For 8 crystals of space group Pm that contain sulfur, the formation energy and band gap were calculated with rVV10 in the unnamed plane-wave code and are given in the table.

```
crystal       formation energy (eV/atom)  band gap (eV)
Cu2Ge2TeSe2S                      -0.129            0.0
Nb2SO3                            -2.054            0.0
Al2Bi2Te3S3                       -0.451            0.4
Pt2Sn2Se5S3                       -0.399            0.4
Ge2Pb2TeSe2S                      -0.331            0.4
Pb4Te2SeS                         -0.471            0.5
Ge7SnSe7S                         -0.303            0.7
Pb4SO3                            -0.948            1.3
```

In this table, band gap and formation energy show no clear relation. For the 5 crystals that contain selenium, the mean formation energy is -0.327 eV/atom, against -1.151 eV/atom for the others. The highest formation energy in the table belongs to Cu2Ge2TeSe2S (-0.129 eV/atom), the lowest to Nb2SO3 (-2.054 eV/atom).